### Calculated band gap, elastic constant C11 and shear modulus for crystals of three elements

For 7 crystals of three elements, we calculated the band gap, elastic constant C11 and shear modulus with PBEsol in VASP, and the results are listed in the table.

| crystal | structure | band gap (eV) | C11 (GPa) | shear modulus (GPa) |
|---|---|---|---|---|
| CsLaCl4 | R-3m | 4.3 | 39.4 | 10.4 |
| KTlBr2 | P-3m1 | 3.1 | 22.5 | 7.0 |
| BaCa2S3 | P-3m1 | 1.8 | 94.3 | 34.0 |
| RbLuTe2 | R-3m | 1.2 | 57.6 | 18.8 |
| KCdP | P4/nmm | 0.6 | 76.7 | 19.6 |
| Sn2SeS | P4/mmm | 0.0 | 98.2 | 31.7 |
| InB3P4 | P-4m2 | 0.0 | 233.9 | 82.2 |

Here elastic constant C11 and band gap tend to go in opposite directions: where the elastic constant C11 is higher, the band gap is mostly smaller. The tendency does not hold everywhere. Take CsLaCl4 and KTlBr2: CsLaCl4 has the higher elastic constant C11, 39.4 GPa against 22.5 GPa, but its band gap of 4.3 eV is larger than the 3.1 eV of KTlBr2.